This entry collects band gaps of 14 crystals that contain tin. We calculated everything with HSE06@PBE, using GPAW. Before these calculations, all structures had been relaxed with r2SCAN. Mean atomic mass is worked out from the formula, not computed in the runs.

```
crystal          structure  mean atomic mass (u)  band gap (eV)
MgGe2SnO7               C2                    36           4.54
Si2SnCO8              Imm2                    26           4.28
HfAl2SnO6           P4/mmm                    45           2.69
MgGeSnO5              Amm2                    37           3.61
Si3Sn                  R3m                    51           0.68
CsSnI2Br              Pmmm                   117           2.05
SiSn           zinc blende                    73           1.01
CdSnO3                 R-3                    56           2.70
Cd4SiSnO8             P2/m                    52           2.17
Sn2SeS3                 C2                    69           2.63
SiGe2Sn3N8              Pm                    46           2.32
SnSiO4                P321                    35           4.14
Zn2GeSnO6             C2/m                    42           3.34
Mg3Si2Ge2SnN8           P1                    32           2.69
```

On the whole, crystals with a larger band gap have a lower mean atomic mass, though not every pair follows this. Not every pair follows it. For MgGeSnO5 the band gap is 3.61 eV and for Mg3Si2Ge2SnN8 it is 2.69 eV, but the mean atomic mass of MgGeSnO5 (37 u) is higher than that of Mg3Si2Ge2SnN8 (32 u). Among the crystals, 8 contain oxygen. Their mean band gap is 3.43 eV, against 1.90 eV for the remaining ones.